The table lists 14 crystals of space group P-62m that contain lead with their density and lattice parameter a. All values were calculated with PBEsol in VASP.

| crystal | density (g/cm³) | a (Å) |
|---|---|---|
| Li6FePb2 | 5.1 | 8.14 |
| Zr3Au4Pb2 | 13.6 | 8.00 |
| YGaPb | 8.4 | 7.67 |
| Zr3CuAu3Pb2 | 12.6 | 7.07 |
| Zr3Cu3AuPb2 | 10.7 | 6.68 |
| Zr3Cu4Pb2 | 9.7 | 6.64 |
| HfFePb | 13.3 | 6.49 |
| Hf3Fe3Ge2Pb | 12.3 | 6.41 |
| PbBi5 | 11.5 | 6.10 |
| Mg5Pb | 3.9 | 5.56 |
| Mg10InPb | 3.4 | 5.56 |
| Mg10CdPb | 3.5 | 5.51 |
| LiMg10Pb | 2.8 | 5.50 |
| Mg10ZnPb | 3.2 | 5.50 |

The lattice parameter a and the density tend to rise together. A larger lattice parameter a usually comes with a higher density. Compare Li6FePb2 and HfFePb: lattice parameter an 8.14 Å and 6.49 Å, density 5.1 g/cm³ and 13.3 g/cm³. Here the crystal with the larger lattice parameter a has the lower density, against the trend. The mean lattice parameter a is 5.53 Å for the 5 crystals that contain magnesium, and 7.02 Å for the rest.